### Table of surface energy and mean nearest-neighbour distance for films with (100) faces that contain carbon

10 films with (100) faces that contain carbon listed. Their surface energy and mean nearest-neighbour distance were calculated with PET-OMAD-S, run in UPET.

\begin{tabular}{lrrrr}
\hline
crystal & crystal structure & film & surface energy (J/m²) & mean nearest-neighbour distance (Å) \\
\hline
Li2CN2(100) & I4/mmm & 7.3 Å & 0.4 & 1.539 \\
Si2Ge2SnC(100) & I-4m2 & 5.5 Å & 0.8 & 2.215 \\
Si2GeSnC2(100) & I-4m2 & 7.0 Å & 1.4 & 2.003 \\
Ti4CN(100) & I-4m2 & 4.2 Å & 2.0 & 2.042 \\
TiMo3CN(100) & Imm2 & 6.4 Å & 2.2 & 2.047 \\
Ti3VCN(100) & Imm2 & 4.1 Å & 2.2 & 2.012 \\
VMoC(100) & I-4m2 & 8.3 Å & 2.3 & 2.002 \\
Ti2SiC(100) & Imm2 & 4.4 Å & 2.3 & 2.076 \\
Zr5CN4(100) & C2/m & 14.0 Å & 2.9 & 2.199 \\
VWC(100) & Pmn2\_1 & 5.9 Å & 3.6 & 1.991 \\
\hline
\end{tabular}

No clear link between surface energy and mean nearest-neighbour distance in this table. Largest value of mean nearest-neighbour distance is for Si2Ge2SnC(100) (2.215 Å). Smallest is for Li2CN2(100) (1.539 Å).